# Calculated density of states near the Fermi level, maximum zone-centre phonon frequency without LO shift and mean nearest-neighbour distance for crystals of two elements

Using Quantum ESPRESSO with PBEsol, the density of states near the Fermi level, maximum zone-centre phonon frequency without LO shift and mean nearest-neighbour distance were calculated for 16 crystals of two elements. The table shows the results.

| crystal | DOS within 0.2 eV of the Fermi level (states/eV per atom) | max. phonon at Γ, no LO shift (cm⁻¹) | mean nearest-neighbour distance (Å) |
|---|---|---|---|
| CuHg3 (Cu3Au type) | 0.4 | 114.27 | 3.00 |
| MnRh (CsCl type) | 0.8 | 233.98 | 2.59 |
| Al2Rh (antifluorite) | 0.5 | 311.18 | 2.52 |
| ScAu2 (I4/mmm) | 0.4 | 219.34 | 2.85 |
| NbMo3 (P4/mmm) | 0.5 | 273.78 | 2.74 |
| MnSe (NiAs type) | 0.7 | 198.66 | 2.60 |
| AlRu (P2_13) | 0.8 | 406.92 | 2.45 |
| MnZn3 (Cu3Au type) | 0.5 | 246.62 | 2.64 |
| PtRh2 (Immm) | 1.6 | 200.07 | 2.69 |
| CaAl2 (I4/mmm) | 0.5 | 267.93 | 2.91 |
| LaSi (Pnma) | 0.9 | 318.53 | 2.80 |
| Cu3Pd (Cu3Au type) | 0.4 | 254.37 | 2.58 |
| BaPb (Cmcm) | 0.4 | 103.08 | 3.37 |
| NbIr (P4/mmm) | 0.8 | 207.98 | 2.78 |
| MoB2 (I4_1/amd) | 0.4 | 799.49 | 1.97 |
| LaBi (rock salt) | 0.2 | 108.45 | 3.28 |

MoB2 has the highest maximum zone-centre phonon frequency without LO shift in the table, 799.49 cm⁻¹, and BaPb the lowest, 103.08 cm⁻¹. On the whole, the mean nearest-neighbour distance is smaller where the maximum zone-centre phonon frequency without LO shift is higher. Against this tendency, CaAl2 has a higher maximum zone-centre phonon frequency without LO shift than MnSe (267.93 cm⁻¹ against 198.66 cm⁻¹) and still a larger mean nearest-neighbour distance (2.91 Å against 2.60 Å).